# Table of mean nearest-neighbour distance, maximum zone-centre phonon frequency without LO shift and minimum optical phonon frequency for crystals of space group P-31m

For 11 crystals of space group P-31m, the mean nearest-neighbour distance, maximum zone-centre phonon frequency without LO shift and minimum optical phonon frequency were calculated with r2SCAN in the unnamed plane-wave code and are given in the table. Values of the mean atomic mass derive from the formula rather than from the calculations.

| crystal | mean atomic mass (u) | mean nearest-neighbour distance (Å) | max. phonon at Γ, no LO shift (cm⁻¹) | min. optical phonon at Γ (cm⁻¹) |
|---|---|---|---|---|
| Mn2FeP6C6 | 28.24 | 1.71 | 1414.3 | −588.2 |
| Mn2ZnO6 | 30.14 | 1.88 | 653.3 | 147.7 |
| CaCo2O6 | 28.22 | 1.88 | 685.2 | −302.2 |
| Li2NbF6 | 24.53 | 1.99 | 596.4 | 163.0 |
| SrRu2O6 | 42.86 | 2.00 | 668.3 | 104.7 |
| CaSb2O6 | 42.18 | 2.04 | 665.0 | 141.8 |
| SrSb2O6 | 47.46 | 2.06 | 665.6 | 126.8 |
| PbSb2O6 | 60.75 | 2.06 | 658.7 | 73.7 |
| BaSb2O6 | 52.98 | 2.08 | 660.6 | 91.8 |
| SrBi2O6 | 66.84 | 2.16 | 577.5 | 83.9 |
| Mg5ZnTe6 | 79.38 | 2.94 | 291.8 | 42.5 |

Mg5ZnTe6 has the largest mean nearest-neighbour distance of the table, 2.94 Å, and Mn2FeP6C6 the smallest, 1.71 Å. Where the mean nearest-neighbour distance is larger, the mean atomic mass is usually higher too. This does not hold for Li2NbF6 and Mn2FeP6C6. The mean nearest-neighbour distance of Li2NbF6 is larger, 1.99 Å against 1.71 Å, while its mean atomic mass is lower, 24.53 u against 28.24 u. Along CaSb2O6 2.04 Å, SrSb2O6 2.06 Å, BaSb2O6 2.08 Å, where only one element changes down a group, the mean nearest-neighbour distance increases at every step. Negative entries among the phonon frequencies stand for imaginary modes, which show that the structure is unstable in this form.